## Table of density and mean nearest-neighbour distance for crystals that contain zirconium

I calculated the density and mean nearest-neighbour distance of 15 crystals that contain zirconium with PBE+U, using SIESTA, and collected the results in the table below. The mean atomic mass follows from the chemical formula alone, so it is not a computed result.

```
crystal              density (g/cm³)  mean atomic mass (u)  mean nearest-neighbour distance (Å)
ZrTi3O8 (Cmmm)                  4.38                  30.2                               1.9936
Ca2ZrTiO6 (C2/m)                4.18                  31.5                               2.0741
ZrTi3S2O6 (C2/m)                4.09                  32.9                               2.0678
ZrNiF6 (Fm-3m)                  3.28                  33.0                               2.0270
SrCaZr2O6 (P4/mmm)              4.71                  40.6                               2.2414
ZrTi3S8 (Cmmm)                  3.20                  40.9                               2.4153
ZrO2 (P4_2/nmc)                 5.88                  41.1                               2.0857
ZrNF (half-Heusler)             5.81                  41.4                               2.2597
ZrGeO3 (Amm2)                   4.82                  42.4                               1.9836
ZrSn3O8 (P3m1)                  2.60                  47.9                               1.9524
Ba2ZrTiO6 (P4/mmm)              5.94                  51.0                               2.2162
Ba2ZrTiO6 (Fm-3m)               5.97                  51.0                               2.2089
Sr2ZrHfO6 (I4/m)                6.36                  54.1                               2.2012
Zr2HfPb3O9 (Amm2)               8.38                  75.1                               2.1369
ZrHf2TiSe8 (P-42m)              6.61                  94.0                               2.6334
```

The density ranges from 2.60 g/cm³ for ZrSn3O8 up to 8.38 g/cm³ for Zr2HfPb3O9. Crystals with a higher density mostly have a higher mean atomic mass as well. This does not hold for ZrTi3O8 and ZrSn3O8: ZrTi3O8 has the higher density of the two, 4.38 g/cm³ against 2.60 g/cm³, and still the lower mean atomic mass, 30.2 u against 47.9 u. The larger volume per atom of ZrSn3O8 explains why it is less dense than ZrTi3O8 despite its heavier atoms. It is 30.67 Å³, while that of ZrTi3O8 is 11.46 Å³. Because density is mean atomic mass divided by volume per atom, this is the whole reason. For the 3 crystals that contain hafnium, the density averages 7.12 g/cm³, against 4.57 g/cm³ for the remaining ones.